### Calculated density of states near the Fermi level and substitution energy of point defects in crystals that contain titanium

We calculated the density of states near the Fermi level and substitution energy for 18 point defects in crystals that contain titanium with r2SCAN in the unnamed plane-wave code. The results are given in the table.

```json
[
  {"crystal": "HfTi3", "crystal structure": "P4/mmm", "defect": "Mo-doped, cell of 32 atoms", "DOS within 0.4 eV of the Fermi level (states/eV per atom)": 1.5, "substitution energy (eV)": 0.206},
  {"crystal": "Ti", "crystal structure": "hcp", "defect": "Pt-doped, cell of 36 atoms", "DOS within 0.4 eV of the Fermi level (states/eV per atom)": 1.2, "substitution energy (eV)": -1.697},
  {"crystal": "Ti5Sn3", "crystal structure": "P6_3/mcm", "defect": "Bi-doped, cell of 32 atoms", "DOS within 0.4 eV of the Fermi level (states/eV per atom)": 0.9, "substitution energy (eV)": 0.607},
  {"crystal": "TiAl", "crystal structure": "P4/mmm", "defect": "In-doped, cell of 32 atoms", "DOS within 0.4 eV of the Fermi level (states/eV per atom)": 0.8, "substitution energy (eV)": 0.494},
  {"crystal": "Ti3Ta2Si3", "crystal structure": "Ama2", "defect": "Sb-doped, cell of 32 atoms", "DOS within 0.4 eV of the Fermi level (states/eV per atom)": 0.7, "substitution energy (eV)": 1.528},
  {"crystal": "TiIr3", "crystal structure": "Cu3Au type", "defect": "V-doped, cell of 32 atoms", "DOS within 0.4 eV of the Fermi level (states/eV per atom)": 0.7, "substitution energy (eV)": 0.889},
  {"crystal": "Ti6AlInC2", "crystal structure": "P4/mmm", "defect": "Zn-doped, cell of 40 atoms", "DOS within 0.4 eV of the Fermi level (states/eV per atom)": 0.6, "substitution energy (eV)": 0.450},
  {"crystal": "TiAu", "crystal structure": "P4/nmm", "defect": "Cu-doped, cell of 32 atoms", "DOS within 0.4 eV of the Fermi level (states/eV per atom)": 0.5, "substitution energy (eV)": 0.726},
  {"crystal": "TiAu2", "crystal structure": "I4/mmm", "defect": "Cd-doped, cell of 27 atoms", "DOS within 0.4 eV of the Fermi level (states/eV per atom)": 0.5, "substitution energy (eV)": 0.868},
  {"crystal": "Ti3In3Ir2", "crystal structure": "P-62m", "defect": "Nb-doped, cell of 24 atoms", "DOS within 0.4 eV of the Fermi level (states/eV per atom)": 0.5, "substitution energy (eV)": 0.885},
  {"crystal": "Ti2AlN", "crystal structure": "P6_3/mmc", "defect": "Se-doped, cell of 32 atoms", "DOS within 0.4 eV of the Fermi level (states/eV per atom)": 0.4, "substitution energy (eV)": 5.023},
  {"crystal": "TiAl2", "crystal structure": "I4_1/amd", "defect": "Ge-doped, cell of 24 atoms", "DOS within 0.4 eV of the Fermi level (states/eV per atom)": 0.4, "substitution energy (eV)": 0.230},
  {"crystal": "TiAlCu2", "crystal structure": "Heusler", "defect": "Hf-doped, cell of 32 atoms", "DOS within 0.4 eV of the Fermi level (states/eV per atom)": 0.4, "substitution energy (eV)": 0.000},
  {"crystal": "TiNb2MoSi8", "crystal structure": "C222", "defect": "In-doped, cell of 24 atoms", "DOS within 0.4 eV of the Fermi level (states/eV per atom)": 0.4, "substitution energy (eV)": 1.521},
  {"crystal": "HfTi2CN2", "crystal structure": "Imm2", "defect": "Zr-doped, cell of 30 atoms", "DOS within 0.4 eV of the Fermi level (states/eV per atom)": 0.3, "substitution energy (eV)": 0.130},
  {"crystal": "TiRu", "crystal structure": "CsCl type", "defect": "Fe-doped, cell of 32 atoms", "DOS within 0.4 eV of the Fermi level (states/eV per atom)": 0.3, "substitution energy (eV)": 1.341},
  {"crystal": "TiRuO4", "crystal structure": "Cmmm", "defect": "In-doped, cell of 24 atoms", "DOS within 0.4 eV of the Fermi level (states/eV per atom)": 0.2, "substitution energy (eV)": 4.990},
  {"crystal": "TiC", "crystal structure": "rock salt", "defect": "S-doped, cell of 54 atoms", "DOS within 0.4 eV of the Fermi level (states/eV per atom)": 0.2, "substitution energy (eV)": -0.423}
]
```

Comparing the columns for substitution energy and density of states near the Fermi level revealed no clear tendency in either direction. At one end of the range stood Se-doped Ti2AlN, with a substitution energy of 5.023 eV, the highest substitution energy in the table. At the other end stood Pt-doped Ti, with -1.697 eV.

The defects carried no charge. Their energies assumed that atoms were exchanged with the pure elements.